# Computed distance to the site's neighbours and change in volume per atom for a set of oxygen-doped crystals

The table holds distance to the site's neighbours and change in volume per atom for 9 oxygen-doped crystals. The values come from PBE calculations run in Quantum ESPRESSO 7.5.

| crystal | crystal structure | defect | mean distance to neighbours (Å) | change in volume (%) |
|---|---|---|---|---|
| AlGa5P3N3 | P3m1 | O-doped, cell of 36 atoms | 2.226 | 2.33 |
| Si5GeN8 | Pm | O-doped, cell of 28 atoms | 1.881 | 2.03 |
| Zr2Hf2CN3 | R-3m | O-doped, cell of 32 atoms | 2.379 | 0.13 |
| HfCrCN | Cm | O-doped, cell of 32 atoms | 2.300 | 0.05 |
| BN | I-4m2 | O-doped, −2% biaxial strain in the (001) plane, cell of 32 atoms | 1.646 | 0.60 |
| Ge3N4 | I-43d | O-doped, cell of 28 atoms | 1.955 | 2.02 |
| Zr2HfTiN4 | R3m | O-doped, cell of 32 atoms | 2.319 | 0.31 |
| YScGaN3 | P3m1 | O-doped, −3% biaxial strain in the (0001) plane, cell of 24 atoms | 2.319 | 0.58 |
| Ti2NbN3 | P-3m1 | O-doped, cell of 24 atoms | 2.229 | 0.41 |

Crystals with a larger change in volume per atom mostly have a smaller distance to the site's neighbours. O-doped AlGa5P3N3 and O-doped BN do not fit. The change in volume per atom is larger for O-doped AlGa5P3N3 (2.33 % against 0.60 %), while the distance to the site's neighbours of O-doped AlGa5P3N3 is larger (2.226 Å against 1.646 Å). Of all entries, O-doped AlGa5P3N3 has the largest change in volume per atom, at 2.33 %, and O-doped HfCrCN the smallest, at 0.05 %. The mean change in volume per atom is 0.16 % among the 3 crystals that contain hafnium and 1.33 % among the rest.